# Computed band gaps of crystals of space group R-3c that contain sulfur

This page collects 6 crystals of space group R-3c that contain sulfur together with their band gaps, which we calculated with r2SCAN using VASP. Before these calculations, all structures were relaxed with PBEsol. While the other values are calculated, the mean atomic mass is read off from the composition given by the formula.

```json
[
  {"crystal": "LiNbS3", "mean atomic mass (u)": 39.21, "band gap (eV)": 0.0},
  {"crystal": "NaS3N", "mean atomic mass (u)": 26.64, "band gap (eV)": 0.0},
  {"crystal": "In2S3", "mean atomic mass (u)": 65.16, "band gap (eV)": 1.1},
  {"crystal": "Ga2S3", "mean atomic mass (u)": 47.13, "band gap (eV)": 1.2},
  {"crystal": "AlGaS3", "mean atomic mass (u)": 38.58, "band gap (eV)": 1.7},
  {"crystal": "Al2S3", "mean atomic mass (u)": 30.03, "band gap (eV)": 2.9}
]
```

A clean trend appears in the series Al2S3 2.9 eV, Ga2S3 1.2 eV, In2S3 1.1 eV: as one element is exchanged for the next one down its group, the band gap goes down at each step. Knowing the mean atomic mass of a crystal here does not tell you much about its band gap, since the two are not related in any obvious way. LiNbS3 and AlGaS3 have nearly the same mean atomic mass, 39.21 u and 38.58 u, yet their band gap differs clearly, at 0.0 eV and 1.7 eV.